For 11 crystals of three elements I calculated the degree of spin polarisation near the Fermi level, net spin moment per atom and density of states near the Fermi level with PW91, running the calculations in SIESTA 5.4.2. The results are in the table that follows. The crystal structures used here had already been relaxed with PBEsol.

| crystal | structure | degree of spin polarisation (%) | net moment per atom (μB) | DOS within 0.2 eV of the Fermi level (states/eV per atom) |
|---|---|---|---|---|
| NaMnCl4 | Cmmm | 100 | 0.667 | 0.24 |
| VWO5 | Amm2 | 74 | 0.111 | 0.34 |
| BaTi3O6 | P4/mmm | 56 | 0.171 | 0.34 |
| MnRh2Ge | Heusler | 13 | 1.166 | 0.48 |
| MnGaCo2 | Heusler | 69 | 1.028 | 0.57 |
| HfCo2Cu | P3m1 | 45 | 0.831 | 0.87 |
| AlCoPt | P3m1 | 34 | 0.252 | 0.88 |
| VFeC | P3m1 | 20 | 0.397 | 0.91 |
| MnFe3N | P4/mmm | 39 | 1.851 | 0.93 |
| Fe2TeSe | P-6m2 | 39 | 1.049 | 0.99 |
| FeNiRu2 | C2/m | 4 | 0.574 | 1.12 |

I find the highest density of states near the Fermi level for FeNiRu2, 1.12 states/eV per atom, and the lowest for NaMnCl4, 0.24 states/eV per atom. A higher degree of spin polarisation near the Fermi level usually goes with a lower density of states near the Fermi level here.

Compare MnFe3N with MnRh2Ge. Although MnFe3N has the higher degree of spin polarisation near the Fermi level, 39 % against 13 %, its density of states near the Fermi level of 0.93 states/eV per atom is higher than that of MnRh2Ge, 0.48 states/eV per atom. Of the crystals in the table, 4 contain iron. Their mean density of states near the Fermi level is 0.99 states/eV per atom, while the others average 0.53 states/eV per atom.